Crystals that contain silicon: computed volumes per atom

For 11 crystals that contain silicon we compute the volumes per atom with PBE+D3(BJ) in VASP 6.6.1. The table gives the values. The mean atomic mass does not come from the calculations. It follows from the formula.

```
crystal	structure	volume per atom (Å³)	mean atomic mass (u)
SiC	rock salt	8.10	20.05
HfIn4SiO6	C2	15.16	63.49
Sr2Si4Bi	P4/mmm	26.93	70.94
HfSi2	Cmcm	15.81	78.22
TiSi	Pnma	14.30	37.98
SiO2	P6_3mc	9.48	20.03
KYSi4	P4/mmm	22.92	40.06
SiH8N2F6	Fm-3m	8.05	10.48
ScSi2	P6/mmm	16.23	33.71
GaReSi	P4/nmm	13.55	94.67
Si3N4	P-43m	9.85	20.04
```

Sorting by mean atomic mass, we find that the volume per atom mostly rises along with it. A comparison of GaReSi and KYSi4 runs against this tendency. GaReSi has the higher mean atomic mass of the two (94.67 u against 40.06 u), while its volume per atom (13.55 Å³) is smaller than that of KYSi4 (22.92 Å³). The volume per atom spans from 8.05 Å³ for SiH8N2F6 to 26.93 Å³ for Sr2Si4Bi.